### Table of maximum atomic spin moment and substitution energy for phosphorus-doped crystals

For 7 phosphorus-doped crystals I calculated the maximum atomic spin moment and substitution energy with PBEsol, using Quantum ESPRESSO 7.5, and collected the results below.

```
crystal    crystal structure                     defect  max. spin moment of an atom (μB)  substitution energy (eV)
AlInO3              P6_3/mmc  P-doped, cell of 30 atoms                             0.260                      7.17
LaScTa2O8                 Cm  P-doped, cell of 24 atoms                             0.338                      6.03
TiO2                P4_2/mnm  P-doped, cell of 24 atoms                             0.342                      6.99
Zr3GeO8                I-42m  P-doped, cell of 24 atoms                             0.367                      7.84
LaSc2RuO6                 R3  P-doped, cell of 40 atoms                             0.688                      4.23
Ti3CrN4               P4/mmm  P-doped, cell of 32 atoms                             1.995                      4.18
SrMn2As2               P-3m1  P-doped, cell of 30 atoms                             2.297                     -0.55
```

The highest substitution energy belongs to P-doped Zr3GeO8 (7.84 eV), the lowest to P-doped SrMn2As2 (-0.55 eV). As a rule, though with exceptions, the substitution energy is lower where the maximum atomic spin moment is larger. Compare P-doped Zr3GeO8 and P-doped LaScTa2O8: P-doped Zr3GeO8 has a maximum atomic spin moment of 0.367 μB and P-doped LaScTa2O8 one of 0.338 μB, so P-doped Zr3GeO8 has the larger maximum atomic spin moment. Its substitution energy is higher, though: 7.84 eV for P-doped Zr3GeO8, 6.03 eV for P-doped LaScTa2O8. These are neutral defects, and the energies assume atoms are taken from or returned to the pure elements.